The table lists 9 crystals of four elements. For each, it gives the minimum optical phonon frequency and mean nearest-neighbour distance. The values were calculated with PET-OMat-S in UPET.

| crystal | structure | min. optical phonon at Γ (cm⁻¹) | mean nearest-neighbour distance (Å) |
|---|---|---|---|
| Mn2CoAuSb2 | R3m | 67 | 2.5486 |
| AlGa2Sb2As | P3m1 | 41 | 2.5865 |
| Ga8In2Sb5As5 | Cm | 30 | 2.5670 |
| NbAl2Co8W | P3m1 | −50 | 2.4320 |
| Sr2PdTeO6 | I4/m | −52 | 2.1189 |
| Co3NiPtSi5 | P4mm | −59 | 2.4437 |
| ZrTiMoC | P-6m2 | −70 | 2.3699 |
| Li2AlNiO4 | C2/m | −206 | 1.9420 |
| BaHfV2O7 | Imma | −245 | 2.0250 |

AlGa2Sb2As had the largest mean nearest-neighbour distance in the table, 2.5865 Å. Li2AlNiO4 had the smallest, 1.9420 Å. Mean nearest-neighbour distance and minimum optical phonon frequency tended to rise together. A larger mean nearest-neighbour distance usually came with a higher minimum optical phonon frequency. The tendency failed for AlGa2Sb2As and Mn2CoAuSb2. AlGa2Sb2As had a larger mean nearest-neighbour distance (2.5865 Å against 2.5486 Å). But its minimum optical phonon frequency of 41 cm⁻¹ was lower than the 67 cm⁻¹ of Mn2CoAuSb2.

In the table, a negative frequency stood for an imaginary one. An imaginary frequency meant that the structure was not stable in this form.